Each row is one of 9 point defects in crystals that contain selenium. The columns give the maximum shift of a host atom, defect formation energy and outward shift of the neighbours. These are calculated values (rVV10, the unnamed code).

| crystal | crystal structure | defect | max. shift of a host atom (Å) | defect formation energy (eV) | mean outward shift of neighbours (Å) |
|---|---|---|---|---|---|
| Hf3WSe8 | Pmm2 | W-on-Hf antisite (site 3 of 3), cell of 24 atoms | 0.11 | 2.79 | -0.10 |
| Pt5Te2Se8 | P-3m1 | Pt vacancy (site 2 of 3), cell of 44 atoms | 0.20 | 1.78 | 0.05 |
| Hf2TeSeS2 | P3m1 | Se vacancy, cell of 23 atoms | 0.04 | 3.78 | 0.04 |
| Mo2Te3Se | P3m1 | Mo vacancy (site 1 of 4), cell of 35 atoms | 0.10 | 2.94 | -0.08 |
| WMoSe4 | P-6m2 | W-on-Se antisite (next to 3 Mo), cell of 24 atoms | 0.06 | 5.60 | -0.03 |
| PtSn3Se8 | P-3m1 | Se vacancy (site 3 of 4), cell of 35 atoms | 0.11 | 1.90 | 0.00 |
| WMoSe3S | P3m1 | Se vacancy (site 3 of 3), cell of 23 atoms | 0.04 | 2.77 | -0.03 |
| MnBi2Te2Se2 | Cm | Se vacancy (next to 3 Bi), cell of 27 atoms | 0.25 | 1.59 | -0.14 |
| GeBiSb3Se7 | P3m1 | Se-on-Sb antisite (site 3 of 3), cell of 36 atoms | 0.18 | 1.54 | 0.10 |

The defect formation energy spans from 1.54 eV for the Se-on-Sb antisite in GeBiSb3Se7 to 5.60 eV for the W-on-Se antisite in WMoSe4. Crystals with a higher defect formation energy tend to have a smaller maximum shift of a host atom. Not all crystals follow it. The Mo vacancy in Mo2Te3Se has a higher defect formation energy than the Se vacancy in WMoSe3S, 2.94 eV versus 2.77 eV. Its maximum shift of a host atom, however, is larger: 0.10 Å versus 0.04 Å. 3 crystals in the table contain molybdenum. Their mean defect formation energy is 3.77 eV. For the others, the mean is 2.23 eV. Defect energies here refer to the pure elements as the source and sink of atoms. The defects are neutral.